## Table of outward shift of the neighbours and density of states near the Fermi level for molybdenum vacancies

The outward shift of the neighbours and density of states near the Fermi level of 12 molybdenum vacancies are given in the table. All of them were obtained from calculations with r2SCAN in the unnamed code.

| crystal | crystal structure | defect | mean outward shift of neighbours (Å) | DOS within 0.4 eV of the Fermi level (states/eV per atom) |
|---|---|---|---|---|
| OsMo3 | Pm-3n | Mo vacancy, cell of 31 atoms | −0.052 | 0.89 |
| TiMo8 | I4/mmm | Mo vacancy (next to 6 Mo and 2 Ti), cell of 26 atoms | −0.029 | 0.68 |
| NbWMo | P3m1 | Mo vacancy, cell of 26 atoms | −0.044 | 0.61 |
| Mo | bcc | Mo vacancy, cell of 53 atoms | −0.017 | 0.59 |
| CrMo3N4 | P-6m2 | Mo vacancy (site 1 of 2), cell of 31 atoms | 0.041 | 0.50 |
| Al2WMo5 | P-4m2 | Mo vacancy (site 1 of 2), cell of 31 atoms | −0.009 | 0.49 |
| WMo3N4 | P-3m1 | Mo vacancy (site 2 of 2), cell of 31 atoms | 0.002 | 0.36 |
| WMoN2 | Pmc2_1 | Mo vacancy, cell of 31 atoms | 0.004 | 0.36 |
| NbMoN2 | P3m1 | Mo vacancy (site 2 of 2), cell of 31 atoms | 0.027 | 0.34 |
| NbMo2CN2 | P3m1 | Mo vacancy (next to 6 N), cell of 23 atoms | 0.071 | 0.32 |
| WMo2C3 | P-6m2 | Mo vacancy, cell of 23 atoms | 0.090 | 0.26 |
| Al8Mo3 | C2/m | Mo vacancy (12-fold site), cell of 32 atoms | −0.018 | 0.21 |

There is a tendency for a larger outward shift of the neighbours to go with a lower density of states near the Fermi level. It is a tendency, not a strict rule. Compare the Mo vacancy in CrMo3N4 with the Mo vacancy in Al8Mo3: the outward shift of the neighbours is 0.041 Å for the Mo vacancy in CrMo3N4 and −0.018 Å for the Mo vacancy in Al8Mo3, so the Mo vacancy in CrMo3N4 has the larger outward shift of the neighbours. Even so, its density of states near the Fermi level of 0.50 states/eV per atom is higher than the 0.21 states/eV per atom of the Mo vacancy in Al8Mo3. Averaged over the 5 crystals that contain nitrogen, the outward shift of the neighbours is 0.029 Å. For the remaining crystals the mean is −0.011 Å.